Densities of states near the Fermi level in a set of crystals that contain calcium

This table gathers calculated densities of states near the Fermi level for 7 crystals that contain calcium. The calculations were done in GPAW with rSCAN. The geometries were not relaxed in this step, but earlier with PBEsol. The mean atomic mass simply follows from each formula and does not come from the calculations.

```
crystal	structure	DOS within 0.2 eV of the Fermi level (states/eV per atom)	mean atomic mass (u)
CaAl2	cubic Laves	0.41	31.35
CaPd	CsCl type	0.37	73.25
CaCd	CsCl type	0.60	76.24
CaHg	CsCl type	0.54	120.33
CaTl	CsCl type	0.43	122.23
CaHfAu2Sn4	P4/mmm	0.46	135.92
CaBi2	Cmcm	0.34	152.68
```

The highest density of states near the Fermi level belongs to CaCd (0.60 states/eV per atom). The lowest density of states near the Fermi level belongs to CaBi2 (0.34 states/eV per atom). We see no clear link between the density of states near the Fermi level and the mean atomic mass among these crystals.